For 14 crystals that contain gallium, we calculated the densities of states near the Fermi level with LAK as implemented in VASP. The geometries come from an earlier relaxation with PBEsol. The column for mean atomic mass is derived from the formula, not from the calculations.

```
crystal            mean atomic mass (u)  DOS within 0.2 eV of the Fermi level (states/eV per atom)
BaGa2H2 (P-3m1)                   55.76                                                       0.03
GaIn (C2/m)                       92.27                                                       0.37
AlGa2SbN4 (P-42m)                 43.03                                                       0.18
Zn3GaNi3Sb (Amm2)                 70.46                                                       0.38
GaB2SbN2 (P3m1)                   40.19                                                       0.13
CaGaN (P4/nmm)                    41.27                                                       0.14
Ga2PN (R3m)                       46.11                                                       0.04
ZnGa4Ni (C2/m)                    67.16                                                       0.29
YGa3Pt (I-4m2)                    98.63                                                       0.39
Ga4Ni3Pt (Cmmm)                   81.26                                                       0.40
Ga3SbP4 (R3m)                     56.85                                                       0.28
Ga2InBiN2 (P3m1)                  81.88                                                       0.18
LiGa2Ir (Heusler)                 84.65                                                       0.34
Sr2Al2GaGe (Pmm2)                 61.93                                                       0.28
```

Of all crystals listed, Ga4Ni3Pt has the highest density of states near the Fermi level (0.40 states/eV per atom), while BaGa2H2 has the lowest density of states near the Fermi level (0.03 states/eV per atom). In most cases, the crystals with the higher density of states near the Fermi level also have the higher mean atomic mass. CaGaN and BaGa2H2 run against this tendency. CaGaN has the higher density of states near the Fermi level of the two (0.14 states/eV per atom against 0.03 states/eV per atom), yet its mean atomic mass is lower (41.27 u against 55.76 u). Calculations of this kind do not show whether all of these crystals can be made. Some of them exist only on paper.